The table below gives the formation energy, density and mean nearest-neighbour distance of 10 crystals of two elements, calculated with optB88-vdW in CP2K 2026.2.

| crystal | formation energy (eV/atom) | density (g/cm³) | mean nearest-neighbour distance (Å) |
|---|---|---|---|
| HfCl4 (C2/c) | -2.154 | 4.050 | 2.3794 |
| Al2Ru (Fddd) | -0.685 | 6.074 | 2.5865 |
| WSi2 (I4/mmm) | -0.165 | 9.634 | 2.6094 |
| TiPd (Pmma) | -0.573 | 8.171 | 2.7362 |
| Ta4W5 (P-3m1) | -0.117 | 18.011 | 2.7535 |
| ZrZn2 (cubic Laves) | -0.270 | 7.251 | 2.7702 |
| TiZn3 (Cu3Au type) | -0.191 | 6.662 | 2.7808 |
| Nb2W3 (I4/mmm) | -0.035 | 14.535 | 2.7820 |
| TiTe (WC type) | -0.579 | 6.631 | 2.8241 |
| TaNb3 (Fm-3m) | -0.002 | 10.561 | 2.8632 |

In most cases, a crystal whose formation energy is higher also has a higher density. The trend does not hold for TiZn3 and TiPd. Although TiZn3 has a higher formation energy (-0.191 eV/atom versus -0.573 eV/atom), its density is lower, at 6.662 g/cm³ compared with 8.171 g/cm³.

The same kind of exception appears for TaNb3 and Ta4W5. Of the two, TaNb3 has the higher formation energy, -0.002 eV/atom against -0.117 eV/atom, but its density is lower: 10.561 g/cm³ against 18.011 g/cm³ for Ta4W5. Of the crystals listed, 3 contain tungsten. Their mean density is 14.060 g/cm³, compared with 7.057 g/cm³ for the others.